So what's in the table: 12 films that contain lithium, with work function and surface energy for each, worked out using LDA in GPAW.

| crystal | crystal structure | film | work function (eV) | surface energy (J/m²) |
|---|---|---|---|---|
| LiZn(001) | Fd-3m | 4.5 Å | 3.5 | 1.006 |
| Li2AgPd(110) | Heusler | 8.4 Å | 3.9 | 0.994 |
| Li3Sb(111) | Cu3Au type | 7.1 Å | 4.0 | 0.502 |
| LiCd(311) | Fd-3m | 7.8 Å | 3.8 | 0.955 |
| Li2AgSn(110) | Heusler | 6.7 Å | 4.1 | 0.799 |
| Li5InTl(11-20) | R3m | 11.4 Å | 3.7 | 0.768 |
| LiMg2Sn(010) | Cm | 10.0 Å | 3.4 | 0.664 |
| LiZrSiP(100) | P4/nmm | 5.3 Å | 4.3 | 2.188 |
| LiMg2Ga(110) | Heusler | 9.2 Å | 4.0 | 0.722 |
| LiAuSn2(10-10) | P-3m1 | 11.2 Å | 4.2 | 0.783 |
| LiCu2Sn(10-10) | P6_3/mmc | 7.3 Å | 5.0 | 1.713 |
| LiFeS2(10-10) | P-3m1 | 11.6 Å | 5.0 | 0.570 |

As far as this table goes, work function and surface energy look unrelated. Of all the crystals listed, LiZrSiP(100) comes out with the highest surface energy, 2.188 J/m², while Li3Sb(111) has the lowest, 0.502 J/m².